### Table of distance to the site's neighbours, change in volume per atom and maximum gap near the Fermi level for point defects in crystals that contain silicon

The table lists the distance to the site's neighbours, change in volume per atom and maximum gap near the Fermi level of 7 point defects in crystals that contain silicon, calculated with GFN1-xTB in tblite.

| crystal | crystal structure | defect | mean distance to neighbours (Å) | change in volume (%) | max. gap near the Fermi level (eV) |
|---|---|---|---|---|---|
| SiGe2 | F222 | 12.5% As, −1% biaxial strain in the (110) plane | 2.455 | -0.46 | 0.209 |
| Si3Ge | R3m | 6.25% As, +4.5% biaxial strain in the (0001) plane | 2.514 | -0.34 | 0.261 |
| SiGe | Imm2 | 10% As | 2.550 | -0.44 | 0.316 |
| Si7SnC8 | Pm | 12.5% N | 1.944 | -0.70 | 1.629 |
| SiC | R3m | Ga-doped, −1% biaxial strain in the (111) plane, cell of 32 atoms | 2.047 | 0.75 | 1.697 |
| Si4SnC5 | I-4m2 | In-doped, cell of 50 atoms | 2.198 | 0.57 | 1.800 |
| Si3N4 | I-43d | Se-doped, cell of 28 atoms | 2.278 | 5.27 | 2.427 |

A larger change in volume per atom mostly goes with a larger maximum gap near the Fermi level, though not in every case. The trend does not hold for Si3Ge with 6.25% As and Si7SnC8 with 12.5% N, among others: Si3Ge with 6.25% As has the larger change in volume per atom of the two (-0.34 % against -0.70 %) but a smaller maximum gap near the Fermi level (0.261 eV against 1.629 eV).

A mean maximum gap near the Fermi level of 0.262 eV holds for the 3 crystals that contain germanium, compared with 1.888 eV for the remaining ones. SiGe2 with 12.5% As sits at the bottom of the maximum gap near the Fermi level range with 0.209 eV, and Se-doped Si3N4 at the top with 2.427 eV.